## Lattice parameter a and lattice parameter b of crystals of space group Cmme that contain silicon

Listed here are 11 crystals of space group Cmme that contain silicon with their lattice parameter a and lattice parameter b, as calculated with r2SCAN in VASP.

| crystal | a (Å) | b (Å) |
|---|---|---|
| HfCoPtSi2 | 5.424 | 9.7478 |
| HfCoNiSi2 | 5.242 | 9.6266 |
| HfCoIrSi2 | 5.517 | 9.5690 |
| HfCoRuSi2 | 5.537 | 9.4266 |
| ZrMoSi4 | 4.643 | 8.1556 |
| HfMoSi4 | 4.622 | 8.1481 |
| NbMoSi4 | 4.591 | 7.9906 |
| NbWSi4 | 4.590 | 7.9829 |
| TaWSi4 | 4.592 | 7.9620 |
| TiWSi4 | 4.535 | 7.9546 |
| WMoSi4 | 4.539 | 7.8111 |

The lattice parameter b ranges from 7.8111 Å for WMoSi4 to 9.7478 Å for HfCoPtSi2. I see a general tendency for the lattice parameter b to be larger in crystals whose lattice parameter a is larger. The tendency does not hold for HfCoRuSi2 and HfCoPtSi2: with 5.537 Å the lattice parameter a of HfCoRuSi2 is larger than the 5.424 Å of HfCoPtSi2, while the lattice parameter b of HfCoRuSi2, 9.4266 Å, is smaller than that of HfCoPtSi2, 9.7478 Å.

Whether all of these crystals can actually be made is not something such calculations reveal, and some exist only on paper.